**Crystals of space group P3m1 compared by density of states near the Fermi level, degree of spin polarisation near the Fermi level, net spin moment per atom and Fermi velocity**

The following values of the density of states near the Fermi level, degree of spin polarisation near the Fermi level, net spin moment per atom and Fermi velocity refer to 9 crystals of space group P3m1 and were obtained from PBE calculations performed with GPAW. All structures used here were previously relaxed with PBEsol.

\begin{tabular}{lrrrr}
\hline
crystal & DOS within 0.2 eV of the Fermi level (states/eV per atom) & degree of spin polarisation (\%) & net moment per atom (μB) & mean Fermi velocity (×10⁵ m/s) \\
\hline
MnSnBiN & 0.539 & 1.3 & 0.96 & 3.60 \\
MnCrBiP & 0.694 & 5.3 & 1.20 & 2.97 \\
MnNiPt & 1.241 & 5.7 & 1.42 & 2.97 \\
MnCrAsP & 0.772 & 6.3 & 0.95 & 3.03 \\
Co2RhRu & 1.052 & 6.8 & 0.75 & 3.63 \\
HfCrN2 & 0.534 & 13.5 & 0.53 & 3.73 \\
CoNiRu & 1.415 & 19.6 & 0.57 & 3.01 \\
CoCuRu & 1.269 & 22.7 & 0.48 & 2.88 \\
CrWN2 & 0.461 & 43.1 & 0.43 & 2.84 \\
\hline
\end{tabular}

For most pairs of crystals in the table, the one with the larger net spin moment per atom has the lower degree of spin polarisation near the Fermi level. One departure from this pattern concerns MnNiPt and MnSnBiN. The net spin moment per atom of MnNiPt is larger (1.42 μB against 0.96 μB), while its degree of spin polarisation near the Fermi level is higher (5.7 % against 1.3 %). With 1.42 μB, MnNiPt shows the largest net spin moment per atom of the set, while CrWN2, with 0.43 μB, shows the smallest.